**Computed band gap and maximum zone-centre phonon frequency without LO shift for crystals that contain oxygen**

For this table we took 10 crystals that contain oxygen and ran LDA+U calculations in SIESTA to get their band gap and maximum zone-centre phonon frequency without LO shift.

| crystal | structure | band gap (eV) | max. phonon at Γ, no LO shift (cm⁻¹) |
|---|---|---|---|
| MnPbO4 | Cmmm | 0.00 | 710 |
| VCrCl2O2 | Pmm2 | 0.81 | 653 |
| AlInCu2O4 | P-3m1 | 0.99 | 773 |
| NiO | rock salt | 1.22 | 343 |
| TiSiO4 | Cmmm | 1.28 | 871 |
| TaSbO5 | I4mm | 1.56 | 1016 |
| ZrTiPb2O6 | Pmm2 | 2.38 | 742 |
| TiSnPb2O6 | Fm-3m | 2.56 | 824 |
| CaPbC2O6 | R-3 | 4.01 | 1458 |
| TiSiO4 | F-43m | 4.28 | 1075 |

- Looking down the band gap column, TiSiO4 (F-43m) came out on top with 4.28 eV, while MnPbO4 was at the other end with 0.00 eV.
- There was a rough trend: a larger band gap tended to come with a higher maximum zone-centre phonon frequency without LO shift.
- One exception was NiO against MnPbO4. NiO had the larger band gap (1.22 eV against 0.00 eV), yet its maximum zone-centre phonon frequency without LO shift was lower, 343 cm⁻¹ against 710 cm⁻¹.
- We saw the same thing again with ZrTiPb2O6 and TiSiO4 (Cmmm). Of the two, ZrTiPb2O6 had the larger band gap (2.38 eV versus 1.28 eV), and still it had the lower maximum zone-centre phonon frequency without LO shift, 742 cm⁻¹ versus 871 cm⁻¹.
- We grouped together the 4 crystals that contain titanium. Their band gap averaged 2.62 eV, while the other crystals averaged 1.43 eV.